For this table we calculated the transverse speed of sound, Poisson's ratio and minimum optical phonon frequency of 13 crystals that contain silver, using EAM as implemented in LAMMPS. Unlike the other columns, the mean atomic mass is worked out from the formula alone.

| crystal | transverse speed of sound (km/s) | Poisson's ratio | mean atomic mass (u) | min. optical phonon at Γ (cm⁻¹) |
|---|---|---|---|---|
| Co2CuAg3 (P2/m) | 1.596 | 0.41 | 84.2 | 59 |
| Fe6AgPt (P4/mmm) | 1.666 | 0.39 | 79.8 | 97 |
| TiAgPt2 (P4/mmm) | 1.757 | 0.39 | 136.5 | 94 |
| TiAg3 (P4/mmm) | 1.836 | 0.37 | 92.9 | 77 |
| TiAg3 (P6_3/mmc) | 1.904 | 0.37 | 92.9 | 70 |
| AlAg8 (I4/mmm) | 1.756 | 0.36 | 98.9 | 89 |
| Al7Ag (Cmmm) | 2.667 | 0.36 | 37.1 | 88 |
| Co5CuAg2 (P3m1) | 2.192 | 0.36 | 71.7 | 35 |
| Ag4Mo (I4/m) | 1.795 | 0.36 | 105.5 | 103 |
| CoAg (WC type) | 2.174 | 0.36 | 83.4 | 107 |
| Co10NiAg (P3m1) | 2.550 | 0.35 | 63.0 | 32 |
| CoAg2 (I4/mmm) | 2.167 | 0.34 | 91.6 | 104 |
| AgMo7 (Im-3m) | 3.266 | 0.29 | 97.4 | 130 |

Looking at Poisson's ratio and transverse speed of sound side by side, most crystals with a higher Poisson's ratio show a lower transverse speed of sound. One exception is Al7Ag. Its Poisson's ratio is higher than that of CoAg2 (0.36 against 0.34), yet its transverse speed of sound is higher (2.667 km/s against 2.167 km/s). The same happens with TiAg3 (P6_3/mmc) and AlAg8. Although TiAg3 (P6_3/mmc) has a higher Poisson's ratio than AlAg8 (0.37 versus 0.36), its transverse speed of sound of 1.904 km/s is higher than that of AlAg8, which is 1.756 km/s. The transverse speed of sound spans from 1.596 km/s for Co2CuAg3 up to 3.266 km/s for AgMo7.